The following table gathers calculated mean nearest-neighbour distance, degree of spin polarisation near the Fermi level, density and net spin moment per atom for 10 crystals of space group P4/mmm. The calculations were performed in VASP at the PBE level.

```
crystal    mean nearest-neighbour distance (Å)  degree of spin polarisation (%)  density (g/cm³)  net moment per atom (μB)
CeLuSn6                                 3.3041                               38              8.2                      0.10
TaNbNi6                                 2.5998                               32             10.4                      0.16
Mn6GeSn                                 2.5969                                4              8.2                      1.60
Co2NiAg                                 2.5686                               79              9.4                      1.01
Mn6ZnGe                                 2.4909                               36              8.0                      1.29
LaMn2Ge2C                               2.2927                                9              7.6                      0.21
V2SiN                                   2.2599                               13              5.1                      0.11
Sr2RuBiO6                               2.1926                               62              6.5                      0.26
SrFe2SnO6                               2.0803                                2              6.0                      0.68
LiScMn2O4                               2.0191                               61              4.4                      0.80
```

In most cases, the crystal with the higher density of a given pair is also the one with the larger mean nearest-neighbour distance. The tendency does not hold for Co2NiAg and CeLuSn6. Although the density of Co2NiAg is higher (9.4 g/cm³ as against 8.2 g/cm³), its mean nearest-neighbour distance of 2.5686 Å is smaller than the 3.3041 Å of CeLuSn6. At 3.3041 Å, the mean nearest-neighbour distance of CeLuSn6 is the largest in the table, whereas that of LiScMn2O4, at 2.0191 Å, is the smallest. The calculations leave open whether every crystal considered here can be produced, and certain of them are known only as hypothetical structures.